**Table of degree of spin polarisation near the Fermi level and density of states near the Fermi level for crystals with the Heusler structure**

We calculate the degree of spin polarisation near the Fermi level and density of states near the Fermi level of 11 crystals with the Heusler structure with WC, using FLEUR, and collect the results in the table below. You start from structures that were already relaxed with PBE. You do not need a calculation for the mean atomic mass, since the formula already gives it.

```
crystal,degree of spin polarisation (%),DOS within 0.2 eV of the Fermi level (states/eV per atom),mean atomic mass (u)
Mn2FeIr,81.6,0.919,89.5
VCo2Sn,79.0,0.972,71.9
VFe2Sn,67.9,1.066,70.3
Mn2AlW,67.2,0.787,80.2
TiAl2Pt,63.5,0.695,74.2
VNi2Sb,58.9,1.081,72.5
Cr2GaCo,51.0,1.160,58.2
GaCoW2,47.9,0.934,124.1
GaNi2Ru,43.4,1.462,72.0
MnGaNi2,32.5,0.696,60.5
MnNi2Sb,10.8,0.587,73.5
```

In this table the mean atomic mass does not follow the degree of spin polarisation near the Fermi level in any clear way. If you average the degree of spin polarisation near the Fermi level over the 4 crystals that contain nickel, you get 36.4 %. For the remaining crystals you get 65.4 %. Mn2FeIr has the highest degree of spin polarisation near the Fermi level in the table, 81.6 %, and MnNi2Sb has the lowest, 10.8 %.